For 12 crystals that contain vanadium, the mean nearest-neighbour distance, net spin moment per atom and density were calculated with PBEsol using the unnamed code. The results are collected in the following table. Mean atomic masses are included for reference. They follow from the formula and are not outputs of the calculations.

```
crystal,structure,mean nearest-neighbour distance (Å),mean atomic mass (u),net moment per atom (μB),density (g/cm³)
TiV2MoO8,Cm,1.8450,31.1,0.3,4.4
NbV3O8,Cm,1.8445,31.1,0.3,4.4
HfTiV2O8,P1,1.8657,38.0,0.2,6.0
Zr2Ti2VN5,Imm2,2.1306,39.9,0.0,6.5
Nb2VWO8,Pm,1.9690,45.7,0.1,6.9
HfVO4,P2_1,1.9732,48.9,0.2,8.0
Nb4VN5,I4/mmm,2.1253,49.3,0.1,8.0
TaVO4,Pmn2_1,1.9137,49.3,0.3,7.5
BiVO4,P4/mmm,2.1313,54.0,0.1,8.4
VZn3,Fmmm,2.6140,61.8,0.5,7.5
HfVSiC,R3m,2.2299,67.4,0.1,8.4
VPt,CsCl type,2.6659,123.0,1.0,14.0
```

The largest mean nearest-neighbour distance in the table belongs to VPt (2.6659 Å), the smallest to NbV3O8 (1.8445 Å). In general, the mean nearest-neighbour distance is larger where the mean atomic mass is higher, with some exceptions. Not every pair follows the trend, however. TaVO4 has a higher mean atomic mass than Zr2Ti2VN5, with 49.3 u compared with 39.9 u, but its mean nearest-neighbour distance of 1.9137 Å is smaller than the 2.1306 Å of Zr2Ti2VN5.